Each of the 13 crystals of three elements below was calculated with MACE-MPA-0 in MACE 0.3.16, and the table gives the resulting minimum optical phonon frequency, density and maximum zone-centre phonon frequency without LO shift.

```
crystal,structure,min. optical phonon at Γ (cm⁻¹),density (g/cm³),"max. phonon at Γ, no LO shift (cm⁻¹)"
HfCo2Pt2,I4/mmm,82,14.46,182
Ti2ZnPd,P4/mmm,112,7.05,211
CrFeAs,P4/nmm,110,7.73,234
KBiS2,R-3m,69,4.64,237
Mg2ZnPd,P4/mmm,41,5.47,258
Sr2SBr2,Ibam,-29,3.31,275
LiInSe,P4/mmm,-41,4.22,282
Al8Cu3Ru,C2,91,4.64,336
MgSb2O5,Cmcm,-205,5.01,611
Ge2SnN4,P2_1/m,78,5.39,769
YAl3O6,C2/m,130,3.79,843
GeC2O6,C222,-341,3.30,1123
NaAlH4,P4_2/nmc,-406,1.15,1796
```

In most cases a crystal whose density is higher than another's has a maximum zone-centre phonon frequency without LO shift that is lower. Compare Ge2SnN4 and Sr2SBr2: the density is 5.39 g/cm³ for Ge2SnN4 and 3.31 g/cm³ for Sr2SBr2, while the maximum zone-centre phonon frequency without LO shift is 769 cm⁻¹ and 275 cm⁻¹. So here the higher density goes with the higher maximum zone-centre phonon frequency without LO shift. No crystal here has a density above that of HfCo2Pt2, which is 14.46 g/cm³, and none has one below that of NaAlH4, which is 1.15 g/cm³. Taking only the 3 crystals that contain aluminium, the mean density comes to 3.19 g/cm³, against 6.06 g/cm³ for the remaining ones. A similar density does not mean a similar maximum zone-centre phonon frequency without LO shift: Sr2SBr2 and GeC2O6 have densities of 3.31 g/cm³ and 3.30 g/cm³ but maximum zone-centre phonon frequencies without LO shift of 275 cm⁻¹ and 1123 cm⁻¹. A few words on reading the phonon table: any frequency listed as negative is really imaginary, and an imaginary mode shows that the structure is not stable in this form.